Calculated minimum direct gaps of crystals that contain hafnium

Here we look at 13 crystals that contain hafnium. Their minimum direct gaps, given in the table, come from calculations with TPSS carried out in Quantum ESPRESSO 7.5. The crystal structures used here had been relaxed beforehand with another method, PBEsol. The mean atomic mass is fixed by the formula, so it is not among the calculated results.

| crystal | minimum direct gap (eV) | mean atomic mass (u) |
|---|---|---|
| BaHfS3 (P4mm) | 1.106 | 82 |
| SrHfS3 (P4mm) | 1.343 | 72 |
| HfO2 (fluorite) | 3.953 | 70 |
| HfO2 (Pca2_1) | 4.853 | 70 |
| HfO2 (rutile) | 4.223 | 70 |
| HfO2 (P4_2/nmc) | 4.912 | 70 |
| KLaHf2O6 (Amm2) | 3.944 | 63 |
| MgHfS3 (P4mm) | 1.451 | 60 |
| Ba2HfTiO6 (Amm2) | 3.233 | 60 |
| Ba2HfTiO6 (Pmm2) | 2.805 | 60 |
| Zr3HfS8 (P-4m2) | 0.942 | 59 |
| Zr3HfO8 (P-4m2) | 4.365 | 48 |
| HfSiO4 (Cmmm) | 2.120 | 45 |

The minimum direct gap ranges from 0.942 eV for Zr3HfS8 up to 4.912 eV for HfO2 (P4_2/nmc). The minimum direct gap does not follow the mean atomic mass in any obvious way here. For the 4 crystals that contain sulfur, the minimum direct gap averages 1.211 eV, whereas the remaining crystals have a mean of 3.823 eV. Although the mean atomic mass of Ba2HfTiO6 (Amm2) (60 u) is close to that of Zr3HfS8 (59 u), the two crystals differ clearly in minimum direct gap, with 3.233 eV and 0.942 eV.